Results for crystals that contain cadmium: shear modulus, density and Debye temperature

We report the calculated shear modulus, density and Debye temperature of 18 crystals that contain cadmium. All values come from MACE-MPA-0 runs in MACE.

```
crystal              shear modulus (GPa)  density (g/cm³)  elastic Debye temperature (K)
MgAl4CdS8 (F-43m)                     33            3.051                         407.77
Zn3Cd5S8 (Cm)                         20            4.420                         249.46
Zn5CdTeS5 (P3m1)                      20            4.515                         251.47
Mg3Zn4CdTe8 (Pm)                      16            4.680                         193.06
Mg2ZnCd3Te2Se4 (Cm)                   16            4.698                         198.17
TiCdH2O4 (Pm)                         48            4.701                         492.62
Mg2Zn3CdO6 (C2)                       37            4.831                         392.00
MgZn2CdO4 (C2)                        27            4.904                         326.14
AlCdNO (Pmc2_1)                       48            5.379                         421.19
Cd3HgTe2S2 (P3m1)                     13            5.634                         162.41
Zn2CdO3 (P6_3mc)                      30            5.826                         315.71
ZnCd2HgTe4 (Pm)                       14            5.948                         156.47
Cd4TeSe2S (Pmmm)                      23            6.563                         215.38
La2MnCdO6 (R-3)                       22            6.735                         259.40
Cd2SiGeO6 (R-3)                       98            6.912                         577.92
AlCd2Ni (Pm)                          21            7.110                         219.21
GaCd4AgO6 (P2/m)                      23            7.630                         249.14
CdPb4Te5 (C2/m)                       17            7.725                         153.10
```

Across these crystals, the Debye temperature does not follow the density in any evident way.

Some of the crystals considered here are hypothetical, and calculations of this type cannot show whether they can be prepared.